Calculated band gap on the k-point mesh and maximum atomic spin moment for crystals that contain hafnium

We calculated the band gap on the k-point mesh and maximum atomic spin moment of 12 crystals that contain hafnium with r2SCAN, using VASP. The results are shown in the table below. These calculations did not relax the structures themselves. The structures had already been relaxed with PBE+U. A gap below 0.1 eV counts as zero. The mean atomic mass is not a result of the calculations. It follows directly from the chemical formula.

| crystal | structure | gap on the k-point mesh (eV) | max. spin moment of an atom (μB) | mean atomic mass (u) |
|---|---|---|---|---|
| HfCr4Pb5O15 | Cmm2 | 0.2 | 2.8 | 66.5 |
| Hf2MnCdO6 | Pmc2_1 | 2.6 | 4.5 | 62.0 |
| Hf3MnO4F6 | Fm-3m | 3.9 | 4.7 | 54.9 |
| BaHfFe2O6 | R-3c | 1.9 | 4.1 | 52.4 |
| HfVCuO4 | Imma | 0.2 | 1.9 | 51.0 |
| Sr2HfVO6 | P-1 | 0.4 | 0.9 | 50.1 |
| HfCo2O5 | Cmcm | 0.4 | 3.0 | 47.0 |
| Cs2HfMn3F12 | R-3m | 2.5 | 4.6 | 46.5 |
| Sr3HfCr2O9 | C2/m | 0.0 | 2.0 | 46.0 |
| RbHfFeF7 | Cmcm | 1.3 | 3.7 | 45.3 |
| LiHfCoO4 | Imma | 1.6 | 0.0 | 44.1 |
| KHfFeF7 | Cmcm | 1.1 | 3.7 | 40.6 |

Comparing any two crystals in the table, the one with the larger maximum atomic spin moment will usually have the larger band gap on the k-point mesh too. This is a general pattern rather than a rule without exceptions. We can see an exception when we compare HfCr4Pb5O15 with LiHfCoO4. HfCr4Pb5O15 has the larger maximum atomic spin moment (2.8 μB against 0.0 μB), and yet its band gap on the k-point mesh of 0.2 eV is smaller than the 1.6 eV of LiHfCoO4. We find another exception in Sr3HfCr2O9 and Sr2HfVO6. Although the maximum atomic spin moment is larger for Sr3HfCr2O9 (2.0 μB) than for Sr2HfVO6 (0.9 μB), the band gap on the k-point mesh of Sr3HfCr2O9, 0.0 eV, is smaller than that of Sr2HfVO6, which is 0.4 eV. Among these crystals, the band gap on the k-point mesh is largest for Hf3MnO4F6, where it reaches 3.9 eV. It is smallest for Sr3HfCr2O9, at 0.0 eV. The 3 crystals that contain manganese have a mean band gap on the k-point mesh of 3.0 eV, while the rest have a mean of 0.8 eV.